### Densities of states near the Fermi level across crystals that contain silicon

For 15 crystals that contain silicon, the table gives the densities of states near the Fermi level as calculated with LAK in VASP. We take the mean atomic mass from the formula, so it does not depend on the calculations.

```json
[
  {"crystal": "TiSi2", "structure": "Cmcm", "DOS within 0.2 eV of the Fermi level (states/eV per atom)": 0.24, "mean atomic mass (u)": 35},
  {"crystal": "FeSi2", "structure": "P4/mmm", "DOS within 0.2 eV of the Fermi level (states/eV per atom)": 0.31, "mean atomic mass (u)": 37},
  {"crystal": "TiSi", "structure": "Cmmm", "DOS within 0.2 eV of the Fermi level (states/eV per atom)": 0.53, "mean atomic mass (u)": 38},
  {"crystal": "CoSi2", "structure": "fluorite", "DOS within 0.2 eV of the Fermi level (states/eV per atom)": 0.33, "mean atomic mass (u)": 38},
  {"crystal": "ZrTiSi2", "structure": "Cmmm", "DOS within 0.2 eV of the Fermi level (states/eV per atom)": 0.54, "mean atomic mass (u)": 49},
  {"crystal": "Ti2SiGe", "structure": "C2/m", "DOS within 0.2 eV of the Fermi level (states/eV per atom)": 0.51, "mean atomic mass (u)": 49},
  {"crystal": "ZrFe2Si2", "structure": "I4/mmm", "DOS within 0.2 eV of the Fermi level (states/eV per atom)": 0.52, "mean atomic mass (u)": 52},
  {"crystal": "PdSi2", "structure": "fluorite", "DOS within 0.2 eV of the Fermi level (states/eV per atom)": 0.29, "mean atomic mass (u)": 54},
  {"crystal": "Nb2SiC", "structure": "R-3m", "DOS within 0.2 eV of the Fermi level (states/eV per atom)": 0.56, "mean atomic mass (u)": 56},
  {"crystal": "TiTaSi4", "structure": "Amm2", "DOS within 0.2 eV of the Fermi level (states/eV per atom)": 0.41, "mean atomic mass (u)": 57},
  {"crystal": "NiIrSi4", "structure": "P4/mmm", "DOS within 0.2 eV of the Fermi level (states/eV per atom)": 0.17, "mean atomic mass (u)": 61},
  {"crystal": "TiPtSi2", "structure": "Pmmm", "DOS within 0.2 eV of the Fermi level (states/eV per atom)": 0.52, "mean atomic mass (u)": 75},
  {"crystal": "Si5GePb2", "structure": "Cmm2", "DOS within 0.2 eV of the Fermi level (states/eV per atom)": 0.02, "mean atomic mass (u)": 78},
  {"crystal": "TaNbSiC", "structure": "R3m", "DOS within 0.2 eV of the Fermi level (states/eV per atom)": 0.63, "mean atomic mass (u)": 78},
  {"crystal": "WMoSi2Ge2", "structure": "Cmmm", "DOS within 0.2 eV of the Fermi level (states/eV per atom)": 0.08, "mean atomic mass (u)": 80}
]
```

Across the table, the mean atomic mass does not follow the density of states near the Fermi level in any clear way. Of all crystals listed, TaNbSiC shows the highest density of states near the Fermi level, at 0.63 states/eV per atom, while Si5GePb2 shows the lowest, at 0.02 states/eV per atom. Although the density of states near the Fermi level of TiSi (0.53 states/eV per atom) is close to that of TiPtSi2 (0.52 states/eV per atom), the two differ clearly in mean atomic mass, with 38 u and 75 u. Separating the 3 crystals that contain germanium from the rest gives mean values of density of states near the Fermi level of 0.20 states/eV per atom and 0.42 states/eV per atom, respectively.